Listed here are 8 crystals of space group P3m1 with their density, elastic constant C12, c-axis lattice thermal conductivity at 300 K and Debye temperature, all calculated at the PBEsol level using the unnamed plane-wave code.

\begin{tabular}{lrrrr}
\hline
crystal & density (g/cm³) & C12 (GPa) & c-axis lattice thermal conductivity at 300 K (W/(m K)) & elastic Debye temperature (K) \\
\hline
Hg6Te3Se2S & 7.92 & 40.04 & 0 & 138 \\
Hg4Te2SeS & 7.90 & 39.98 & 1 & 140 \\
Zn2Cd2Te3Se & 5.75 & 34.71 & 2 & 184 \\
ZnCdO2 & 6.31 & 92.90 & 3 & 273 \\
Ga4B2Sb3As3 & 5.51 & 50.72 & 5 & 285 \\
Al6Sb2AsP3 & 3.37 & 43.92 & 10 & 385 \\
Ga4In2Sb3As3 & 5.54 & 35.78 & 10 & 254 \\
Al3SbAsP & 3.56 & 42.34 & 18 & 368 \\
\hline
\end{tabular}

On the whole, the Debye temperature is lower where the density is higher. Compare ZnCdO2 and Zn2Cd2Te3Se: 6.31 g/cm³ against 5.75 g/cm³ for the density, but 273 K against 184 K for the Debye temperature, so the Debye temperature of ZnCdO2 is higher despite its higher density. Splitting the table, the 3 crystals that contain selenium give a mean Debye temperature of 154 K, the remainder 313 K.